The table below lists the change in volume per atom, distance to the site's neighbours and density of states near the Fermi level of 10 point defects in crystals that contain platinum, calculated with PBE in Quantum ESPRESSO.

| crystal | crystal structure | defect | change in volume (%) | mean distance to neighbours (Å) | DOS within 0.4 eV of the Fermi level (states/eV per atom) |
|---|---|---|---|---|---|
| Pt4Si3Ge | Pm | 16.7% Bi, −3% biaxial strain in the (001) plane | 14.10 | 3.02 | 0.377 |
| NiCu6Pt | P4/mmm | Zn-doped, cell of 32 atoms | 0.82 | 2.59 | 0.417 |
| PtIrSi2 | P2_1/m | 25% Ga | 1.93 | 2.56 | 0.251 |
| NiPtGe | I-4m2 | 12.5% Zn | 1.64 | 2.63 | 0.382 |
| Au3Pt3Mo2 | P4mm | 16.7% Zn | -1.06 | 2.85 | 1.460 |
| NiPtSi2 | Pmn2_1 | 25% In | 10.75 | 2.84 | 0.393 |
| Cu2Pt | Immm | 20% Ni | -2.56 | 2.60 | 0.555 |
| LaPt5 | P6/mmm | 10% Cu | -1.41 | 2.66 | 0.675 |
| Pt2SiGe | P2_1/m | 25% As | 1.18 | 2.75 | 0.324 |
| In2Pt | antifluorite | Bi-doped, cell of 24 atoms | 1.52 | 2.86 | 0.426 |

A larger change in volume per atom mostly goes together with a lower density of states near the Fermi level in this table. Exceptions exist, such as NiPtSi2 with 25% In compared with Pt2SiGe with 25% As. The change in volume per atom of NiPtSi2 with 25% In (10.75 %) is larger than that of Pt2SiGe with 25% As (1.18 %), but its density of states near the Fermi level (0.393 states/eV per atom) is higher than 0.324 states/eV per atom. In terms of change in volume per atom, Pt4Si3Ge with 16.7% Bi comes out on top with 14.10 %, and Cu2Pt with 20% Ni at the bottom with -2.56 %. Averaged over the 4 crystals that contain silicon, the change in volume per atom comes to 6.99 %, while the other crystals give a mean of -0.18 %.